## Calculated Sommerfeld coefficient and maximum instantaneous d-shell moment of crystals of space group R32

w2dynamics calculations with PBEsol+DMFT give the Sommerfeld coefficient and maximum instantaneous d-shell moment listed here for 9 crystals of space group R32. The crystal structures were relaxed beforehand with r2SCAN. DMFT describes the paramagnet at 600 K.

```
crystal    Sommerfeld coefficient γ (mJ/(K²·mol of atoms))  max. instantaneous moment of a d shell (μB)
Nb3Al2Mo3                                              2.6                                        1.769
Al2Ru3Mo3                                              2.2                                        1.759
TiAl5                                                  2.1                                        1.702
VW2N3                                                  1.5                                        1.734
TaMo2N3                                                1.4                                        1.684
Pd3Se2                                                 1.0                                        0.828
Al5Mo                                                  0.7                                        1.722
TaV2N3                                                 0.2                                        1.667
Ta2VN3                                                 0.1                                        1.642
```

A larger maximum instantaneous d-shell moment is mostly found in crystals whose Sommerfeld coefficient is larger. The trend fails for TaMo2N3 against Al5Mo. Sommerfeld coefficient: 1.4 mJ/(K²·mol of atoms) and 0.7 mJ/(K²·mol of atoms). Maximum instantaneous d-shell moment: 1.684 μB and 1.722 μB. So TaMo2N3 has the larger Sommerfeld coefficient, yet its maximum instantaneous d-shell moment is smaller. Maximum instantaneous d-shell moment ranges from 0.828 μB for Pd3Se2 to 1.769 μB for Nb3Al2Mo3.